**Formation energy and mean nearest-neighbour distance for a set of crystals that contain indium**

For 17 crystals that contain indium, the table gives the formation energy and mean nearest-neighbour distance as calculated with PBE. The calculations were run in GPAW 26.7.0. Unlike the other columns, the mean atomic mass was not calculated but taken from the formula.

| crystal | formation energy (eV/atom) | mean atomic mass (u) | mean nearest-neighbour distance (Å) |
|---|---|---|---|
| In2AsP (P3m1) | -0.241 | 83.9 | 2.6099 |
| Al2InBSb4 (P3m1) | 0.152 | 83.3 | 2.5672 |
| GaIn2 (P-62m) | 0.030 | 99.8 | 3.1200 |
| Al3InAs2P2 (Pm) | -0.469 | 50.9 | 2.4288 |
| Ga3InSb4 (Amm2) | -0.148 | 101.4 | 2.7102 |
| GaIn2Sb3 (I-4m2) | -0.133 | 110.8 | 2.7859 |
| Ga2InP3 (P3m1) | -0.335 | 57.9 | 2.4233 |
| Cs2InAuCl6 (Pmn2_1) | -1.281 | 79.0 | 2.6978 |
| In2Cd2O5 (P6_3/mmc) | -1.267 | 59.4 | 2.1804 |
| Ga2In2Sb3As (Cm) | -0.155 | 101.2 | 2.6474 |
| InB3P4 (P-43m) | 0.044 | 33.9 | 2.1075 |
| Ga2In4Sb3As3 (Cm) | -0.174 | 99.1 | 2.6494 |
| AlIn3 (Cu3Au type) | 0.120 | 92.9 | 3.2756 |
| AlGa2InSb2As2 (Cm) | -0.230 | 84.3 | 2.5683 |
| In4As2PN (Pm) | -0.055 | 81.8 | 2.4108 |
| ScIn7N8 (C2/m) | 0.062 | 60.0 | 2.3246 |
| In2AgS4 (I4/mmm) | 0.078 | 66.5 | 2.4123 |

Of all the crystals here, Al2InBSb4 has the highest formation energy (0.152 eV/atom), while Cs2InAuCl6 has the lowest (-1.281 eV/atom). The mean atomic mass does not follow the formation energy in any obvious pattern here.